**Summary of change in volume per atom and distance to the site's neighbours for point defects in crystals that contain sulfur**

For 9 point defects in crystals that contain sulfur we calculated the change in volume per atom and distance to the site's neighbours with LDA in CP2K. The values are set out in the following table.

```
crystal   crystal structure                                                                defect  change in volume (%)  mean distance to neighbours (Å)
Sb2Te2S                 R3m                    7.14% Bi, +1.2% biaxial strain in the (0001) plane                 −0.60                           3.1223
SbSBr                  Pnma                                            Te-doped, cell of 24 atoms                  0.59                           2.9821
Pb4Se3S                R-3m                                            As-doped, cell of 32 atoms                 −0.83                           2.9086
Cd3Se2S               P-3m1                                            As-doped, cell of 24 atoms                  0.76                           2.7337
TiSnTeS3               P3m1                     8.33% P, −0.5% biaxial strain in the (0001) plane                 −1.31                           2.5252
Cd2HgS3                Imm2  In-doped, −0.75% biaxial strain in the (001) plane, cell of 30 atoms                  0.88                           2.4897
Cd2SeS                  R3m                                                               12.5% P                 −0.81                           2.4788
TeS3                  Im-3m                                             P-doped, cell of 32 atoms                 −2.38                           2.4731
Zn3HgS4                  Pm                       8.33% Al, +2% biaxial strain in the (010) plane                  0.61                           2.3053
```

The change in volume per atom and the distance to the site's neighbours do not appear to be related in any consistent way here.